**Computed values for crystals that contain beryllium: mean nearest-neighbour distance and formation energy**

The mean nearest-neighbour distance and formation energy of 10 crystals that contain beryllium are shown below. They were computed with UPET at the PET-OMAD-S level. The mean atomic mass depends only on the formula. The calculations do not affect it.

```
crystal,structure,mean nearest-neighbour distance (Å),mean atomic mass (u),formation energy (eV/atom)
BeB12C2,R-3m,1.6375,10.9,-0.04
BeSiN2,Pca2_1,1.7083,16.3,-1.27
ZnBe5,P6/mmm,2.1852,18.4,0.10
BeGeAs2,P3m1,2.3009,57.9,-0.11
BeCdSn2P4,I-4,2.3138,60.3,-0.14
BeTe,NiAs type,2.6571,68.3,0.06
Zr5Be,R32,2.9324,77.5,0.06
BeGeSb2,P3m1,2.4936,81.3,0.11
BeAu,P2_13,2.4812,103.0,-0.21
BeCd2HgTe4,Pm,2.6247,118.1,-0.28
```

Knowing the mean nearest-neighbour distance of a crystal in this table says little about its formation energy.